Below are 14 crystals that contain nickel with their basal-plane Drude plasma energy, elastic constant C44 and c-axis product of resistivity and mean free path. Each value was computed in VASP 6.6.1 at the PBEsol level.

```
crystal            basal-plane Drude plasma energy (eV)  C44 (GPa)  c-axis product of resistivity and mean free path (×10⁻¹⁶ Ω m²)
TaNiGe (P6_3mc)                                   1.496         94                                                             9.2
Al3NiCu (P3m1)                                    6.016         87                                                            17.9
Ti3Ni2 (P-3m1)                                    3.299         36                                                            10.5
CoNiCu (I4mm)                                     6.234        131                                                             8.1
In3NiCu (P3m1)                                    6.078         48                                                            20.2
AlNiCu (I4mm)                                     6.895        118                                                             7.7
Al3Ni2Ru (P-3m1)                                  5.061         33                                                            10.1
Co2NiIr (P4/mmm)                                  6.381        167                                                             7.0
HfNi2Si2 (I4/mmm)                                 4.712        100                                                             7.1
AlNiAg (I4mm)                                     7.003         85                                                            11.6
FeCoNi (I4mm)                                     6.171        121                                                             8.2
NiPtGe (P4/nmm)                                   3.640         22                                                            35.9
InNi2Cu (P4/mmm)                                  3.877        105                                                            10.7
TaNi2Si2 (I4/mmm)                                 3.667         91                                                            11.3
```

Of all entries, Co2NiIr shows the highest elastic constant C44, 167 GPa. At the other end is NiPtGe, with 22 GPa. A higher elastic constant C44 usually goes with a smaller c-axis product of resistivity and mean free path in this table.

Compare Al3NiCu and Al3Ni2Ru. Al3NiCu has the higher elastic constant C44, 87 GPa against 33 GPa. Its c-axis product of resistivity and mean free path, 17.9 ×10⁻¹⁶ Ω m², is still larger than the 10.1 ×10⁻¹⁶ Ω m² of Al3Ni2Ru. Likewise, FeCoNi does not follow the tendency when set against HfNi2Si2. Its elastic constant C44 is 121 GPa, while HfNi2Si2 has 100 GPa. So FeCoNi has the higher elastic constant C44. Its c-axis product of resistivity and mean free path of 8.2 ×10⁻¹⁶ Ω m² is still larger than the 7.1 ×10⁻¹⁶ Ω m² of HfNi2Si2. The 3 crystals that contain cobalt have a mean elastic constant C44 of 140 GPa. The rest average 74 GPa.